The table below lists the band gap and mean nearest-neighbour distance of 12 crystals that contain chlorine, all calculated with PBEsol in GPAW.

```
crystal      structure  band gap (eV)  mean nearest-neighbour distance (Å)
Cs8BrN2Cl        F-43m          0.000                               2.8838
FeCuCl4           Cmmm          0.000                               2.3553
Sc3Si2Cl         P-3m1          0.000                               2.6536
Cs2FeCl4        I4/mmm          0.000                               2.7406
GeSnSbCl          Amm2          0.000                               2.8865
Cu5Br2Cl3         Immm          0.236                               2.5150
CsRbInAgCl6      F-43m          0.767                               2.7619
LaAgNCl            R3m          1.517                               2.5826
Ca2NCl            R-3m          2.249                               2.5478
LuYCl3F3          Fmm2          4.329                               2.2933
RbKCl2            R-3m          5.000                               3.1620
CaClF           P4/nmm          5.508                               2.5352
```

Compare Cu5Br2Cl3 and CaClF: the mean nearest-neighbour distance is 2.5150 Å and 2.5352 Å, nearly identical, whereas the band gap is 0.236 eV and 5.508 eV. Knowing the mean nearest-neighbour distance of a crystal here tells us little about its band gap, since the two do not appear to be related in any clear way.